## Computed minimum direct gaps for crystals that contain titanium

The table below lists the minimum direct gaps of 7 crystals that contain titanium, calculated with LDA in CP2K. Before these calculations, all structures were relaxed with r2SCAN. The mean atomic mass in the table is not a calculated result but follows directly from the chemical formula.

\begin{tabular}{lrrr}
\hline
crystal & structure & mean atomic mass (u) & minimum direct gap (eV) \\
\hline
La2TiO5 & Pnma & 50.7 & 3.476 \\
La2TiGeO7 & Cmc2\_1 & 46.4 & 2.601 \\
TiO2 & I4\_1/amd & 26.6 & 2.304 \\
TiO2 & Pbca & 26.6 & 2.139 \\
TiO2 & fluorite & 26.6 & 1.728 \\
NaLaTi2O6 & Fm-3m & 35.4 & 1.633 \\
Zr3TiSe8 & Pmm2 & 79.4 & 0.568 \\
\hline
\end{tabular}

Of all entries, La2TiO5 shows the largest minimum direct gap and Zr3TiSe8 the smallest, with values of 3.476 eV and 0.568 eV. Here the minimum direct gap varies without clear regard to the mean atomic mass. Splitting the table by whether the crystals contain lanthanum gives a mean minimum direct gap of 2.570 eV for those 3 and 1.685 eV for the rest.